The table below lists the maximum gap near the Fermi level and defect formation energy of 9 phosphorus vacancies, calculated with PBEsol in GPAW.

| crystal | crystal structure | defect | max. gap near the Fermi level (eV) | defect formation energy (eV) |
|---|---|---|---|---|
| MnP2O6 | P-31m | P vacancy, cell of 26 atoms | 0.5 | 7.74 |
| BP | zinc blende | P vacancy, cell of 53 atoms | 0.7 | 5.65 |
| Al5SbAs2P2 | Imm2 | P vacancy (site 2 of 2), cell of 29 atoms | 0.3 | 4.11 |
| Al5As3P2 | Cm | P vacancy (site 1 of 2), cell of 29 atoms | 0.7 | 4.10 |
| Al2InP3 | Imm2 | P vacancy (next to 3 Al and 1 In), cell of 29 atoms | 0.8 | 3.76 |
| AlP | I-4m2 | P vacancy, −2% biaxial strain in the (001) plane, cell of 31 atoms | 0.4 | 2.56 |
| AlInP2 | R3m | P vacancy (next to 1 Al and 3 In), cell of 27 atoms | 1.4 | 2.51 |
| B2PN | P3m1 | P vacancy, cell of 35 atoms | 0.5 | 2.44 |
| Sr3P4 | Fdd2 | P vacancy (8-fold site), cell of 27 atoms | 0.6 | 1.79 |

The maximum gap near the Fermi level ranges from 0.3 eV for the P vacancy in Al5SbAs2P2 up to 1.4 eV for the P vacancy in AlInP2. Sorting by defect formation energy does not sort the crystals by maximum gap near the Fermi level in any clear way, so the two seem unrelated in this table. With 2.56 eV and 2.51 eV, the P vacancy in AlP and the P vacancy in AlInP2 are close in defect formation energy, yet their maximum gap near the Fermi level is quite different, 0.4 eV and 1.4 eV. Each defect is neutral, and any atom added or removed comes from or goes to the pure element.